**Formation energy, volume per atom and density of crystals of space group Imma that contain oxygen**

For 12 crystals of space group Imma that contain oxygen, the table gives the formation energy, volume per atom and density as calculated with MACE-MPA-0. The calculations were run in MACE. The mean atomic mass is given by the formula alone, so it is not a calculated result.

| crystal | formation energy (eV/atom) | volume per atom (Å³) | density (g/cm³) | mean atomic mass (u) |
|---|---|---|---|---|
| PdPbO2 | −0.9335 | 16.14 | 8.89 | 86.40 |
| BaPbO3 | −1.8494 | 16.42 | 7.94 | 78.51 |
| SrHfO3 | −3.5551 | 13.94 | 7.48 | 62.82 |
| HfSnO4 | −2.4895 | 15.78 | 6.34 | 60.20 |
| Ta2ZnCdO7 | −2.3843 | 12.90 | 7.63 | 59.24 |
| LaGaO3 | −2.8393 | 12.14 | 7.02 | 51.33 |
| LuAlO3 | −3.4734 | 10.07 | 8.24 | 49.99 |
| SrZrO3 | −3.4015 | 14.42 | 5.22 | 45.37 |
| CaRuO3 | −1.9368 | 11.82 | 5.32 | 37.83 |
| SrTiO3 | −3.2964 | 12.25 | 4.98 | 36.70 |
| Mg2TiO4 | −3.0189 | 11.04 | 3.45 | 22.92 |
| MgAl2O4 | −3.0840 | 9.59 | 3.52 | 20.32 |

The lowest density belongs to Mg2TiO4, at 3.45 g/cm³. The highest belongs to PdPbO2, at 8.89 g/cm³. There is a general tendency for the density and the mean atomic mass to rise together, though not in every case. Compare LuAlO3 and SrHfO3: the density is higher for LuAlO3 (8.24 g/cm³, against 7.48 g/cm³), but the mean atomic mass is lower (49.99 u, against 62.82 u). Although the atoms of SrHfO3 are heavier than those of LuAlO3, SrHfO3 has the lower density. The reason is the volume per atom, which is 13.94 Å³ for SrHfO3 and 10.07 Å³ for LuAlO3. The density rises steadily along the series SrTiO3 4.98 g/cm³, SrZrO3 5.22 g/cm³, SrHfO3 7.48 g/cm³, in which one element descends its group of the periodic table.